### Results for lead-doped crystals: density of states near the Fermi level and substitution energy

For 14 lead-doped crystals, the density of states near the Fermi level and substitution energy were calculated in Quantum ESPRESSO with PBE, and the table collects the results.

| crystal | crystal structure | defect | DOS within 0.4 eV of the Fermi level (states/eV per atom) | substitution energy (eV) |
|---|---|---|---|---|
| SnP | P-3m1 | Pb-doped, cell of 36 atoms | 0.211 | 0.15 |
| Zr3VN4 | Pm-3m | Pb-doped, cell of 32 atoms | 0.329 | 4.45 |
| GaInSbP | R3m | Pb-doped, cell of 28 atoms | 0.183 | 0.85 |
| In | I-43m | Pb-doped, cell of 29 atoms | 0.455 | -0.03 |
| Ti3Sb | Pm-3n | Pb-doped, cell of 32 atoms | 1.506 | 1.20 |
| TiAs | P6_3/mmc | Pb-doped, cell of 32 atoms | 0.573 | 2.13 |
| ZrSnTe | P4/nmm | Pb-doped, cell of 24 atoms | 0.272 | 2.21 |
| Ti2NbAlRu4 | R-3m | Pb-doped, cell of 32 atoms | 0.272 | 2.81 |
| ZrHfTi2N4 | Cmmm | Pb-doped, cell of 32 atoms | 0.413 | 8.28 |
| Ta6In5 | P6_3/mmc | Pb-doped, cell of 44 atoms | 0.494 | 0.67 |
| LiScSn | half-Heusler | Pb-doped, cell of 24 atoms | 0.368 | 1.30 |
| HfTiBN | R3m | Pb-doped, cell of 28 atoms | 0.346 | 7.07 |
| AlNi | CsCl type | Pb-doped, cell of 32 atoms | 0.433 | 3.07 |
| SrCaCu2Sb2 | P-3m1 | Pb-doped, cell of 24 atoms | 0.203 | 1.68 |

Of all entries, the substitution energy was highest for Pb-doped ZrHfTi2N4 (8.28 eV) and lowest for Pb-doped In (-0.03 eV). Across the table, the substitution energy gave no clear indication of the density of states near the Fermi level. Energies were computed for neutral defects, with the pure elements as the reference for exchanged atoms.